The table below gives the net spin moment per atom and Fermi velocity of 9 crystals of space group F-43m that contain cobalt, as calculated with LDA in VASP 6.6.1.

| crystal | net moment per atom (μB) | mean Fermi velocity (×10⁵ m/s) |
|---|---|---|
| VAlFeCo | 0.20 | 1.62 |
| FeCoIrSi | 1.04 | 1.94 |
| MnCoAgSn | 0.97 | 3.49 |
| FeCoRhSi | 1.04 | 1.86 |
| FeCoRuSi | 1.06 | 2.44 |
| CoCuAgSn | 0.00 | 4.72 |
| MnFeCoSi | 0.90 | 1.53 |
| InCoCuAu | 0.10 | 4.52 |
| Co2NiSn | 0.54 | 1.74 |

At the upper end of the range in Fermi velocity stands CoCuAgSn, with 4.72 ×10⁵ m/s. At the lower end stands MnFeCoSi, with 1.53 ×10⁵ m/s. The values of the net spin moment per atom and those of the Fermi velocity vary independently of one another, as far as this table shows.